## Table: Debye temperature, elastic constant C12, shear modulus and elastic constant C44 of crystals that contain tellurium

Each row of the table is one of 14 crystals that contain tellurium. The columns hold Debye temperature, elastic constant C12, shear modulus and elastic constant C44, and these were computed in SIESTA 5.4.2 with RPBE.

```
crystal      structure  elastic Debye temperature (K)  C12 (GPa)  shear modulus (GPa)  C44 (GPa)
ZnTe       zinc blende                          219.4         34                   22       29.8
CdPb2Te3         P-3m1                          162.1         26                   18       24.6
Hg4TeS3          P-4m2                          162.6         33                   16       23.1
ZnTe          wurtzite                          216.6         31                   22       19.7
HgTe       zinc blende                          134.5         34                   13       19.5
MgTe       zinc blende                          200.4         28                   14       19.3
CdTe       zinc blende                          143.7         24                   11       15.4
ZnCd2Te2S         P3m1                          169.0         28                   13       12.9
Mg2TeS             R3m                          245.5         26                   15       12.6
Cd2TeS             R3m                          174.8         25                   14       11.9
HgTe          wurtzite                          137.1         37                   14       11.4
CdTe          wurtzite                          152.4         29                   12       11.2
MgTe          wurtzite                          186.8         27                   12       10.8
MgHgTeSe           R3m                          155.3         29                   12        9.6
```

For the elastic constant C44, the two ends of the range are ZnTe (zinc blende) and MgHgTeSe. ZnTe (zinc blende) sits at the top with 29.8 GPa, and MgHgTeSe sits at the bottom with 9.6 GPa. Most crystals with a higher shear modulus also have a higher elastic constant C44. This is a tendency, not a strict rule. Not every pair fits. Compare Mg2TeS (shear modulus 15 GPa, elastic constant C44 12.6 GPa) with HgTe (zinc blende) (shear modulus 13 GPa, elastic constant C44 19.5 GPa). The shear modulus is higher for Mg2TeS, and yet the elastic constant C44 is lower. Another exception is HgTe (wurtzite) compared with CdTe (zinc blende). HgTe (wurtzite) has the higher shear modulus, 14 GPa against 11 GPa. Yet its elastic constant C44 is lower, 11.4 GPa compared with 15.4 GPa. The elastic constant C44 has no steady direction along ZnTe (zinc blende) 29.8 GPa, CdTe (zinc blende) 15.4 GPa, HgTe (zinc blende) 19.5 GPa, even though each step only replaces one element by the next one down its group. Of the crystals in the table, 3 contain zinc. These have a mean elastic constant C44 of 20.8 GPa. The other crystals have a mean of 15.4 GPa.